I run optB88-vdW calculations in SIESTA 5.4.2 for 7 crystals with the antifluorite structure, and the table shows the resulting minimum optical phonon frequency, density and lattice parameter a. No calculation goes into the mean atomic mass. The formula fixes it.

```
crystal,mean atomic mass (u),min. optical phonon at Γ (cm⁻¹),density (g/cm³),a (Å)
Al2Au,83.64,207.82,7.29,6.1159
V2Co,53.61,216.54,6.28,5.5398
Ti2Co,51.56,228.59,5.33,5.7772
Mg2Sn,55.77,176.79,3.52,6.8065
Li2Te,47.16,259.71,3.33,6.5618
Na2Te,57.86,141.42,2.98,7.2858
K2Te,68.60,107.25,2.55,8.1240
```

Li2Te has the highest minimum optical phonon frequency in the table, 259.71 cm⁻¹, and K2Te the lowest, 107.25 cm⁻¹. The mean atomic mass and the minimum optical phonon frequency mostly run against each other. A higher mean atomic mass usually comes with a lower minimum optical phonon frequency.

Against this tendency, Al2Au has a higher mean atomic mass than Na2Te (83.64 u against 57.86 u) and yet a higher minimum optical phonon frequency (207.82 cm⁻¹ against 141.42 cm⁻¹). Take Li2Te 259.71 cm⁻¹, Na2Te 141.42 cm⁻¹, K2Te 107.25 cm⁻¹: one element moves down its group, and each step lowers the minimum optical phonon frequency.